# Computed values of elastic constant C12, maximum zone-centre phonon frequency without LO shift and Young's modulus for crystals that contain hafnium

Using MACE-MPA-0 in MACE, the elastic constant C12, maximum zone-centre phonon frequency without LO shift and Young's modulus were calculated for 11 crystals that contain hafnium, and these values make up the table below.

| crystal | structure | C12 (GPa) | max. phonon at Γ, no LO shift (cm⁻¹) | Young's modulus (GPa) |
|---|---|---|---|---|
| ZrHfSnPb3O9 | P3m1 | 91 | 731 | 151.76 |
| Hf2CN4 | P-3m1 | 141 | 2123 | 107.72 |
| Hf4TaC5 | I4/mmm | 180 | 639 | 531.69 |
| Hf2CrCN2 | I4/mmm | 165 | 556 | 324.44 |
| HfV2CN2 | P3m1 | 176 | 524 | 341.84 |
| HfSn3Te8 | R-3m | 16 | 146 | 27.47 |
| Hf3CN2 | P-3m1 | 168 | 510 | 409.26 |
| HfRu2Ge | P4/mmm | 149 | 229 | 256.82 |
| Zr2HfN3 | I4/mmm | 214 | 453 | 328.73 |
| ZrHf2C2N | P-3m1 | 150 | 579 | 450.43 |
| HfNiSi | half-Heusler | 116 | 295 | 198.06 |

Of all the crystals in the table, Hf2CN4 has the highest maximum zone-centre phonon frequency without LO shift at 2123 cm⁻¹, while HfSn3Te8 has the lowest maximum zone-centre phonon frequency without LO shift at 146 cm⁻¹. Knowing the maximum zone-centre phonon frequency without LO shift of a crystal in this table does not give a clear indication of its Young's modulus.

These calculations cannot tell whether every one of these crystals can be produced, and some of them are known only as hypothetical structures.